Calculated band gap and lattice parameter a for crystals of space group I4_1md that contain sulfur

We calculated the band gap and lattice parameter a of 7 crystals of space group I4_1md that contain sulfur with PBEsol, using the unnamed code, and the results are collected in the table. Unlike the other columns, the mean atomic mass needs no calculation beyond the chemical formula.

\begin{tabular}{lrrr}
\hline
crystal & mean atomic mass (u) & band gap (eV) & a (Å) \\
\hline
VGeS4 & 42.0 & 0.0 & 7.96 \\
In2TeS2 & 84.3 & 1.5 & 7.54 \\
In2S3 & 65.2 & 1.8 & 7.23 \\
Ga2TeS2 & 66.2 & 2.0 & 7.07 \\
Ga2S3 & 47.1 & 2.5 & 6.73 \\
Al2TeS2 & 49.1 & 2.6 & 7.03 \\
Al2S3 & 30.0 & 3.0 & 6.70 \\
\hline
\end{tabular}

On the whole, crystals with a larger lattice parameter a have a smaller band gap, though there are exceptions. One exception is Al2TeS2 compared with Ga2S3. Although the lattice parameter a of Al2TeS2 is larger, at 7.03 Å against 6.73 Å, its band gap of 2.6 eV is larger than the 2.5 eV of Ga2S3.

Band gaps calculated with PBEsol are usually smaller than measured ones.